### A table of elastic constant C12, elastic constant C11, elastic constant C13 and density for crystals that contain silicon

The table below lists the elastic constant C12, elastic constant C11, elastic constant C13 and density of 10 crystals that contain silicon, all calculated with SevenNet-l3i5 in SevenNet.

```json
[
  {"crystal": "SiSnPbC", "structure": "P3m1", "C12 (GPa)": 38.39, "C11 (GPa)": 66.1, "C13 (GPa)": 25.60, "density (g/cm³)": 6.701},
  {"crystal": "LiSiBS4", "structure": "I-4", "C12 (GPa)": 17.19, "C11 (GPa)": 70.5, "C13 (GPa)": 36.17, "density (g/cm³)": 2.221},
  {"crystal": "Si11Pb", "structure": "P3m1", "C12 (GPa)": 48.98, "C11 (GPa)": 127.9, "C13 (GPa)": 46.49, "density (g/cm³)": 3.211},
  {"crystal": "Si5Ge2C3", "structure": "P3m1", "C12 (GPa)": 72.12, "C11 (GPa)": 176.1, "C13 (GPa)": 58.65, "density (g/cm³)": 3.866},
  {"crystal": "ZnSiN2", "structure": "P3m1", "C12 (GPa)": 141.25, "C11 (GPa)": 295.8, "C13 (GPa)": 101.04, "density (g/cm³)": 4.676},
  {"crystal": "Mg3SiO5", "structure": "P4/nmm", "C12 (GPa)": 59.88, "C11 (GPa)": 245.0, "C13 (GPa)": 104.56, "density (g/cm³)": 3.104},
  {"crystal": "ZrW2Si2", "structure": "I4/mmm", "C12 (GPa)": 148.98, "C11 (GPa)": 193.5, "C13 (GPa)": 131.72, "density (g/cm³)": 9.897},
  {"crystal": "Si4GeC5", "structure": "I-4", "C12 (GPa)": 108.62, "C11 (GPa)": 333.1, "C13 (GPa)": 146.00, "density (g/cm³)": 3.747},
  {"crystal": "Ti3Mo3Si2C4", "structure": "P-3m1", "C12 (GPa)": 137.10, "C11 (GPa)": 303.2, "C13 (GPa)": 154.52, "density (g/cm³)": 6.148},
  {"crystal": "Ru4SiPb", "structure": "P-6m2", "C12 (GPa)": 304.56, "C11 (GPa)": 186.8, "C13 (GPa)": 178.95, "density (g/cm³)": 11.675}
]
```

On the whole, elastic constant C12 and density go together here: where the elastic constant C12 is higher, the density is usually higher too. Exceptions exist. Take Si4GeC5: its elastic constant C12, 108.62 GPa, is higher than that of SiSnPbC, 38.39 GPa. Yet its density, 3.747 g/cm³, is lower than that of SiSnPbC, 6.701 g/cm³. At the top end of the density range sits Ru4SiPb with 11.675 g/cm³, and at the bottom end sits LiSiBS4 with 2.221 g/cm³.